I computed ionisation energy, minimum direct gap and electron affinity for 11 films that contain hydrogen with r2SCAN, using VASP 6.6.1. The results are in the table. The geometries come from an earlier PBE relaxation.

| crystal | crystal structure | film | ionisation energy (eV) | minimum direct gap (eV) | electron affinity (eV) |
|---|---|---|---|---|---|
| Sn3H(110) | – | 14 Å, H-capped, H at the surface | 4.6 | 0.2 | 4.436 |
| AlH3(010) | Pnnm | 3.7 Å | 6.6 | 3.9 | 2.694 |
| LiMgH3(11-20) | R3c | 5.0 Å | 5.4 | 3.7 | 1.962 |
| MgH2(001) | rutile | 12.0 Å | 5.7 | 4.7 | 1.732 |
| Li2HIO(001) | Pnma | 9.9 Å | 6.0 | 4.4 | 1.653 |
| Sr2H3I(11-20) | P-3m1 | 4.2 Å | 4.8 | 3.6 | 1.239 |
| KBH4(110) | F-43m | 9.5 Å | 6.8 | 6.1 | 0.712 |
| K2HCl(11-20) | R-3m | 8.6 Å | 4.2 | 3.6 | 0.593 |
| CaHF(110) | half-Heusler | 11.6 Å | 5.1 | 4.9 | 0.557 |
| RbBH4(001) | F-43m | 10.4 Å | 6.9 | 6.4 | 0.493 |
| CsH(110) | CsCl type | 13.6 Å | 3.0 | 3.2 | 0.364 |

RbBH4(001) has the highest ionisation energy in the table, 6.9 eV. CsH(110) has the lowest, 3.0 eV. Crystals with a larger minimum direct gap mostly have a higher ionisation energy too. CaHF(110) and AlH3(010) go against this. CaHF(110) has the larger minimum direct gap (4.9 eV against 3.9 eV), yet its ionisation energy is lower: 5.1 eV against 6.6 eV.